Calculated gap between filled and empty levels and defect formation energy of point defects in crystals that contain selenium

Below are 8 point defects in crystals that contain selenium, each with its gap between filled and empty levels and defect formation energy as calculated with PBE+D3(BJ) in GPAW.

| crystal | crystal structure | defect | gap between filled and empty levels (eV) | defect formation energy (eV) |
|---|---|---|---|---|
| W4TeSe7 | Cm | W vacancy (site 1 of 4), cell of 23 atoms | 0.0 | 4.6 |
| WTeSe | P-6m2 | Se-on-W antisite (next to 6 Se), cell of 24 atoms | 0.0 | 4.0 |
| GaSe | R3m | Ga vacancy (site 2 of 2), −1% biaxial strain in the (0001) plane, cell of 27 atoms | 0.0 | 2.4 |
| GaIn3Se4 | P3m1 | In vacancy (site 2 of 3), cell of 31 atoms | 0.0 | 2.2 |
| WSeS | P3m1 | Se-on-S antisite (site 3 of 4), cell of 36 atoms | 0.6 | 0.5 |
| Sb2Te2Se | P1 | Sb-on-Te antisite (site 4 of 4), cell of 30 atoms | 0.0 | 0.5 |
| Sb2As2Te3Se3 | Cm | As-on-Sb antisite (site 1 of 2), cell of 30 atoms | 0.3 | 0.3 |
| W2Se3S | P3m1 | O interstitial, cell of 25 atoms | 0.7 | 0.1 |

Where the defect formation energy is higher, the gap between filled and empty levels is mostly smaller. The tendency does not hold between the Se-on-S antisite in WSeS and the As-on-Sb antisite in Sb2As2Te3Se3: the defect formation energy is 0.5 eV for the Se-on-S antisite in WSeS and 0.3 eV for the As-on-Sb antisite in Sb2As2Te3Se3, but the gap between filled and empty levels is 0.6 eV for the Se-on-S antisite in WSeS and 0.3 eV for the As-on-Sb antisite in Sb2As2Te3Se3, so the Se-on-S antisite in WSeS has the larger gap between filled and empty levels. Of all entries, the W vacancy in W4TeSe7 reaches the highest defect formation energy (4.6 eV), while the O interstitial in W2Se3S shows the lowest (0.1 eV). Defect energies here are for neutral defects, with the pure elements as the reference for added or removed atoms.